# Density of states near the Fermi level, change in volume per atom and distance to the site's neighbours of point defects in crystals that contain silicon

Using the unnamed code with PBE, we computed the density of states near the Fermi level, change in volume per atom and distance to the site's neighbours of 13 point defects in crystals that contain silicon. The table gives the values.

```
crystal     crystal structure                      defect  DOS within 0.4 eV of the Fermi level (states/eV per atom)  change in volume (%)  mean distance to neighbours (Å)
Ti2TaVSi4                Pmm2  Zr-doped, cell of 32 atoms                                                        0.6                  2.31                            2.880
PdSi                     Pnma  Sb-doped, cell of 32 atoms                                                        0.3                  2.49                            2.743
SiGe5Sn4                 Imm2                       5% Sb                                                        0.1                  0.37                            2.693
HfTi3Si3Ge                 Pm  Mo-doped, cell of 32 atoms                                                        0.4                 -0.38                            2.678
Si3Ge4Sn2C               Imm2                    12.5% Bi                                                        0.2                  4.05                            2.670
NiSi                    P2_13                    12.5% Al                                                        0.4                  6.26                            2.630
CoNiPt2Si4                 Pm  Al-doped, cell of 32 atoms                                                        0.3                  1.62                            2.617
ZrWMo2Si4                Pmm2  Ag-doped, cell of 32 atoms                                                        0.5                  0.67                            2.604
TiMoSi                   Ima2  Ga-doped, cell of 24 atoms                                                        0.8                  0.74                            2.595
Si4Ge2SnC3                R3m  Sb-doped, cell of 40 atoms                                                        0.2                  1.12                            2.500
VSiC2                    P3m1                      25% Bi                                                        0.3                 16.06                            2.456
NbSiC2                   P3m1   P-doped, cell of 32 atoms                                                        0.3                  3.08                            2.219
WSiC2                    P3m1  Al-doped, cell of 48 atoms                                                        0.4                  0.65                            2.017
```

We found no clear connection between the change in volume per atom and the density of states near the Fermi level of these crystals. Of the crystals in the table, VSiC2 with 25% Bi had the largest change in volume per atom (16.06 %) and Mo-doped HfTi3Si3Ge the smallest change in volume per atom (-0.38 %).